The table lists the mean nearest-neighbour distance and formation energy of 18 crystals that contain neodymium, calculated with MACE-MPA-0 in MACE 0.3.16. The mean atomic mass is not a calculated result but follows from the formula.

| crystal | structure | mean nearest-neighbour distance (Å) | mean atomic mass (u) | formation energy (eV/atom) |
|---|---|---|---|---|
| NdAlO3 | R-3c | 2.01 | 43.84 | -3.4145 |
| NaNdZr2O6 | Fm-3m | 2.25 | 44.57 | -3.0822 |
| CsNdTi2O6 | P4/mmm | 2.14 | 46.89 | -3.0137 |
| SrNd4PbO8 | Amm2 | 2.37 | 71.41 | -3.0081 |
| NaNdO2 | I4_1/amd | 2.41 | 49.81 | -2.7853 |
| KNdO2 | R-3m | 2.54 | 53.83 | -2.7459 |
| NdGaO3 | cubic perovskite | 2.10 | 52.39 | -2.6794 |
| Nd2HgSiO6 | P4/mmm | 2.05 | 61.31 | -2.1776 |
| NdBi2BrO4 | P4/mmm | 2.45 | 88.26 | -2.1164 |
| NdAuSO | P4/nmm | 2.53 | 97.32 | -1.8778 |
| NdAlAu | P6_3/mmc | 2.87 | 122.73 | -0.7053 |
| NdAgSn | P6_3mc | 2.96 | 123.61 | -0.6360 |
| NdAu2Ge2 | I4/mmm | 2.71 | 136.69 | -0.5381 |
| NdMn6Si3Ge3 | P3m1 | 2.52 | 59.69 | -0.3481 |
| NdMn6Ge6 | P6/mmm | 2.57 | 69.97 | -0.3122 |
| NdFeAuSi3 | P-6m2 | 2.56 | 80.22 | -0.3015 |
| Ca2NdIn | Heusler | 3.44 | 84.80 | -0.0864 |
| LaNd | R-3m | 3.71 | 141.57 | 0.0030 |

- Mean nearest-neighbour distance and formation energy mostly rise together here.
- Compare SrNd4PbO8 and Nd2HgSiO6: the mean nearest-neighbour distance is 2.37 Å against 2.05 Å, the formation energy -3.0081 eV/atom against -2.1776 eV/atom, so SrNd4PbO8 combines a larger mean nearest-neighbour distance with a formation energy that is lower.
- For NdAuSO and NdMn6Si3Ge3, the mean nearest-neighbour distance is close (2.53 Å, 2.52 Å), while the formation energy is not (-1.8778 eV/atom, -0.3481 eV/atom).